**Table of band gap, density of states near the Fermi level and mean nearest-neighbour distance for crystals that contain fluorine**

Below are 10 crystals that contain fluorine. Their band gap, density of states near the Fermi level and mean nearest-neighbour distance come from calculations with PBE+D3(BJ) in VASP 6.6.1. The column with the mean atomic mass needs no calculation. The formula is enough to find it.

```
crystal    structure  mean atomic mass (u)  band gap (eV)  DOS within 0.2 eV of the Fermi level (states/eV per atom)  mean nearest-neighbour distance (Å)
CdHgAsF        P-6m2                 101.7            0.0                                                       0.16                                 2.57
MnPbF6        P4/mmm                  47.0            0.0                                                       0.17                                 2.02
GaCuCl2F2       P4mm                  40.4            0.0                                                       0.22                                 2.16
In2BiF        P4/nmm                 114.4            0.0                                                       0.27                                 2.80
TaBi2SbF2      P-6m2                 126.4            0.0                                                       0.37                                 2.80
NbSbF            R3m                  77.9            0.0                                                       0.43                                 2.48
AgF2          P2_1/c                  48.6            0.0                                                       0.53                                 2.09
VAsF            P3m1                  48.3            0.0                                                       0.61                                 2.25
AgF2          rutile                  48.6            0.0                                                       0.63                                 2.07
MoAsF          P-6m2                  63.3            0.0                                                       0.75                                 2.45
```

There is a trend in the table. Crystals with a larger mean nearest-neighbour distance tend to have a higher mean atomic mass. The trend does not hold for GaCuCl2F2 and AgF2 (rutile). GaCuCl2F2 has a mean nearest-neighbour distance of 2.16 Å and AgF2 (rutile) one of 2.07 Å. Still, the mean atomic mass of GaCuCl2F2 is lower: 40.4 u against 48.6 u.